The following table holds density and formation energy of 8 crystals of space group C2/m that contain tellurium, as computed with PBEsol in the unnamed plane-wave code. The mean atomic mass follows from the formula of each crystal and is no output of the calculations.

```
crystal,density (g/cm³),formation energy (eV/atom),mean atomic mass (u)
Pb8Te4Se3S,8.310,-0.4499,152.31
Pb7Te2S5,7.969,-0.4814,133.28
GeSn2Te4,6.457,-0.1520,117.21
Nb2Te3,7.973,-0.4703,113.72
Sn8Te4Se3S,6.355,-0.3632,108.07
LiNb2AgTe6,7.201,-0.4360,106.62
Mn2CrTe3,7.182,-0.0084,90.78
Ge8Te4Se3S,6.080,-0.1551,85.03
```

Mn2CrTe3 has the highest formation energy in the table, at -0.0084 eV/atom, and Pb7Te2S5 the lowest, at -0.4814 eV/atom. The table shows the density mostly running against the formation energy: higher formation energy, lower density. Pb8Te4Se3S and Pb7Te2S5 do not fit the tendency. With the higher formation energy (-0.4499 eV/atom against -0.4814 eV/atom), Pb8Te4Se3S still has the higher density (8.310 g/cm³ against 7.969 g/cm³). We follow one element down its group while the rest stays fixed: Ge8Te4Se3S -0.1551 eV/atom, Sn8Te4Se3S -0.3632 eV/atom, Pb8Te4Se3S -0.4499 eV/atom. The formation energy drops at every step.